Calculations with LDA in CP2K yield the formation energy and net spin moment per atom for 7 crystals of space group R3c. These values make up the table. The column of mean atomic masses is taken from the formulas rather than computed.

```
crystal  formation energy (eV/atom)  net moment per atom (μB)  mean atomic mass (u)
AlFeO3                        −2.37                      1.00                  26.2
TiFeO3                        −2.52                      0.80                  30.3
TiGaO3                        −2.58                      0.20                  33.1
TiMnO3                        −2.69                      1.00                  30.2
TiVO3                         −2.97                      0.26                  29.4
TiAlO3                        −3.20                      0.20                  24.6
YTiO3                         −3.57                      0.18                  37.0
```

Of all crystals in the table, AlFeO3 has the highest formation energy, at −2.37 eV/atom. The lowest formation energy belongs to YTiO3, at −3.57 eV/atom. Crystals with a larger net spin moment per atom tend to have a higher formation energy as well. One exception is TiMnO3. Its net spin moment per atom of 1.00 μB exceeds the 0.80 μB of TiFeO3, but its formation energy (−2.69 eV/atom) is lower than that of TiFeO3 (−2.52 eV/atom).